Below you will find 14 sheets that contain sulfur. Their mean nearest-neighbour distance and energy above the bulk were calculated with PET-OMat-S+D3(BJ), and UPET 0.3.1 was the program used.

```
crystal,form,mean nearest-neighbour distance (Å),energy above the bulk (J/m²)
BiSb3Te3S3,2 layers,2.85,0.430
Sn4Se3S5,2 layers,2.62,0.345
GaIn5Se4S2,single layer,2.55,0.302
ZrHfS4,3 layers,2.54,0.439
HfS2,4 layers,2.54,0.430
NbBiSe2S2,single layer,2.53,0.369
Mo3TeSe4S,2 layers,2.50,0.570
GeSeS,4 layers,2.48,0.340
Ga4Te2SeS,single layer,2.47,0.300
Mo2TeS3,2 layers,2.45,0.554
MoS2,single layer,2.40,0.482
GaS,2 layers,2.35,0.299
WS3,single layer,2.23,0.388
SI2O6,single layer,1.72,0.240
```

A quick scan shows that the energy above the bulk ranges from 0.240 J/m² for SI2O6 up to 0.570 J/m² for Mo3TeSe4S. In this set of crystals, the energy above the bulk does not tell us much about the mean nearest-neighbour distance. The two show no clear connection. Of the crystals listed, 3 contain molybdenum. Their mean energy above the bulk is 0.535 J/m², while the others have a mean of 0.353 J/m².